Below are calculated values of the distance to the site's neighbours and change in volume per atom for 10 point defects in crystals that contain nickel. The method is PET-OMat-S, and the program is UPET 0.3.1.

| crystal | crystal structure | defect | mean distance to neighbours (Å) | change in volume (%) |
|---|---|---|---|---|
| Fe2Ni2B3 | C2/c | 16.7% P | 2.28 | 4.94 |
| NbNiSi | half-Heusler | 12.5% Co | 2.45 | -0.22 |
| Ni | hcp | 6.25% Cu | 2.50 | 0.47 |
| MnFe2Co4Ni5 | Pmmm | 12.5% Cu | 2.52 | 0.48 |
| Al4NiRu3 | Im-3m | Co-doped, cell of 32 atoms | 2.55 | -0.07 |
| MnFeNi2 | P4/mmm | 25% Cu | 2.57 | 0.65 |
| TiBeNi2 | P4/mmm | 25% W | 2.64 | 0.02 |
| NiPd2PtSi2 | P-4m2 | Au-doped, cell of 24 atoms | 2.71 | 0.93 |
| Al2NiRu | P4mm | 16.7% Sn | 2.87 | 4.70 |
| ScNi2 | cubic Laves | Hf-doped, cell of 24 atoms | 2.88 | 0.07 |

At the top of the range in change in volume per atom stands Fe2Ni2B3 with 16.7% P, with 4.94 %. At the bottom stands NbNiSi with 12.5% Co, with -0.22 %. No clear link between the change in volume per atom and the distance to the site's neighbours can be seen here.